Below are the band gap and mean nearest-neighbour distance of 11 crystals that contain niobium. All values come from BLYP calculations run in SIESTA.

| crystal | band gap (eV) | mean nearest-neighbour distance (Å) |
|---|---|---|
| TaNbC2 (P4/mmm) | 0.00 | 2.2678 |
| LiNbO3 (cubic perovskite) | 1.52 | 2.1609 |
| TaNb4VN6 (P-6) | 0.00 | 2.1044 |
| Nb5VN6 (P-6) | 0.00 | 2.1021 |
| Ta2Nb3VN6 (P3) | 0.00 | 2.0969 |
| AgNbO3 (R3c) | 2.16 | 2.0379 |
| NaNbO3 (R3c) | 2.65 | 2.0244 |
| KLiNb2O6 (R3) | 2.55 | 2.0079 |
| NaLiNb2O6 (R3) | 3.04 | 1.9823 |
| Nb2O5 (C2/m) | 2.04 | 1.8863 |
| Nb2O5 (C2/c) | 2.31 | 1.8846 |

Where the mean nearest-neighbour distance is larger, the band gap is mostly smaller. The tendency does not hold for NaNbO3 and Nb2O5 (C2/m). Although the mean nearest-neighbour distance of NaNbO3, 2.0244 Å, is larger than that of Nb2O5 (C2/m), 1.8863 Å, its band gap of 2.65 eV is larger than the 2.04 eV of Nb2O5 (C2/m). The mean nearest-neighbour distance is largest for TaNbC2 (2.2678 Å) and smallest for Nb2O5 (C2/c) (1.8846 Å).

Calculated with BLYP, band gaps are usually smaller than the measured ones.